The following table gives the band gaps for 14 crystals of space group Cm that contain germanium. These values come from optB88-vdW calculations carried out in VASP 6.6.1. All structures used here were relaxed beforehand with PBE. Mean atomic masses are obtained from the formula and are not results of the calculations.

| crystal | mean atomic mass (u) | band gap (eV) |
|---|---|---|
| Si3Ge3Sn2 | 67.45 | 0.000 |
| GePb3TeSe3 | 132.34 | 0.258 |
| Ti3GeO8 | 28.69 | 2.625 |
| SiGe | 50.36 | 0.595 |
| Si9Ge | 32.54 | 0.693 |
| NaLiSi2Ge2N6 | 26.28 | 3.357 |
| Y2GeSnO7 | 43.74 | 3.265 |
| Hf3GeO8 | 61.34 | 2.996 |
| Ge2TeS | 76.23 | 0.727 |
| NaSiGeN3 | 27.62 | 2.922 |
| W3Si5Ge | 84.95 | 0.000 |
| Ge4SeS3 | 58.21 | 0.381 |
| Ge3C2 | 48.38 | 0.000 |
| LiSiGeN3 | 24.95 | 3.524 |

The 3 crystals that contain nitrogen have a mean band gap of 3.268 eV, compared with 1.049 eV for the others. A larger band gap is, in most cases, accompanied by a lower mean atomic mass. Ge2TeS departs from this trend. Its band gap is larger than that of Ge3C2 (0.727 eV against 0.000 eV), yet its mean atomic mass is higher (76.23 u against 48.38 u).